## Formation energy, Fermi velocity, mean nearest-neighbour distance and density for crystals that contain germanium

For 7 crystals that contain germanium, the formation energy, Fermi velocity, mean nearest-neighbour distance and density were calculated in CP2K 2026.2 with LDA. The results are tabulated here.

```
crystal  structure  formation energy (eV/atom)  mean Fermi velocity (×10⁵ m/s)  mean nearest-neighbour distance (Å)  density (g/cm³)
CoGe      P6_3/mmc                      0.2757                             3.3                               2.2702              7.1
ZnCo2Ge    Heusler                     -0.1614                             2.7                               2.4267              9.7
ZrSiGe2       P3m1                      0.3509                             2.1                               2.4496              4.5
InGe         I-4m2                      0.1903                            10.5                               2.7971              7.2
GeSn         I-4m2                      0.1890                            12.9                               2.8045              7.2
Ge2Sn       I4/mmm                      0.2848                            12.4                               2.8737              7.1
Ge2Sn       P6/mmm                      0.3078                            13.2                               2.8835              7.0
```

A higher Fermi velocity mostly goes with a larger mean nearest-neighbour distance in this table. One case against the trend: for CoGe the Fermi velocity is 3.3 ×10⁵ m/s and the mean nearest-neighbour distance is 2.2702 Å, for ZrSiGe2 the Fermi velocity is 2.1 ×10⁵ m/s and the mean nearest-neighbour distance is 2.4496 Å. The higher Fermi velocity here comes with the smaller mean nearest-neighbour distance. Of all entries, Ge2Sn (P6/mmm) shows the highest Fermi velocity (13.2 ×10⁵ m/s) and ZrSiGe2 the lowest Fermi velocity (2.1 ×10⁵ m/s). Averaged over the 3 crystals that contain tin, the Fermi velocity is 12.8 ×10⁵ m/s. Averaged over the others, it is 4.7 ×10⁵ m/s.

LDA typically underestimates volumes a little. Densities are then slightly overestimated.